Table of films that contain nitrogen with their electron affinity and band gap

Calculations with LDA, run in CP2K 2026.2, provide the electron affinity and band gap of the 11 films that contain nitrogen in the table below. We use crystal structures that PBEsol relaxed beforehand.

\begin{tabular}{lrrrr}
\hline
crystal & crystal structure & film & electron affinity (eV) & band gap (eV) \\
\hline
Sc2Al3InN6(10-10) & P31m & 9.8 Å & 2.5 & 2.120 \\
Ti2N2O(010) & Cmc2\_1 & 6.0 Å & 2.9 & 2.145 \\
Sc2GaN3(001) & I4/mmm & 6.6 Å & 3.0 & 0.853 \\
Sc3AlN4(010) & C2/m & 7.7 Å & 3.3 & 0.508 \\
AlBN2(010) & Pmc2\_1 & 15.0 Å & 3.4 & 2.071 \\
SiGeN2O(001) & P2\_1 & 14.4 Å & 4.0 & 2.809 \\
Ga2BN3(10-10) & – & 8 Å, B at the surface & 4.2 & 2.152 \\
MgGeN2(11-20) & R3m & 9.6 Å & 4.4 & 0.712 \\
GaAlN2(11-20) & R-3m & 8.8 Å & 4.5 & 0.467 \\
InAlN2(100) & Pmn2\_1 & 8.2 Å & 4.6 & 1.147 \\
GaPN2O(010) & Cm & 17.6 Å & 4.7 & 2.837 \\
\hline
\end{tabular}

The band gap ranges from 0.467 eV for GaAlN2(11-20) to 2.837 eV for GaPN2O(010). Knowing the electron affinity of a crystal in this table tells us little about its band gap. The mean band gap is 2.597 eV among the 3 crystals that contain oxygen, compared with 1.254 eV among the others.